**Calculated elastic constant C12 and minimum optical phonon frequency for crystals of space group R32**

Using the unnamed code at the PBE level, we computed the elastic constant C12 and minimum optical phonon frequency of 11 crystals of space group R32. The table collects these results.

| crystal | C12 (GPa) | min. optical phonon at Γ (cm⁻¹) |
|---|---|---|
| GeSnO3 | 121 | -78.78 |
| YGaO3 | 136 | 121.60 |
| PbGeO3 | 109 | -48.44 |
| YInO3 | 123 | 127.53 |
| YAlO3 | 145 | 123.65 |
| TaInO3 | 97 | -50.82 |
| AlInO3 | 157 | 141.68 |
| NaLiTa2O6 | 51 | -139.31 |
| YTlO3 | 114 | 92.83 |
| ScAlO3 | 151 | 199.27 |
| ScGaO3 | 148 | 157.85 |

Crystals with a higher elastic constant C12 mostly have a higher minimum optical phonon frequency as well, although this is a tendency rather than a strict rule. A counterexample is found in GeSnO3 and PbGeO3: 121 GPa against 109 GPa in elastic constant C12, so GeSnO3 has the higher elastic constant C12, but -78.78 cm⁻¹ against -48.44 cm⁻¹ in minimum optical phonon frequency, so its minimum optical phonon frequency is lower. Split the table into the 3 crystals that contain aluminium and the rest. The mean minimum optical phonon frequency is 154.87 cm⁻¹ in the first group and 22.81 cm⁻¹ in the second.

A frequency printed with a minus sign in this table is not a real negative frequency. It marks an imaginary one, and that is the sign that the structure is unstable in this form.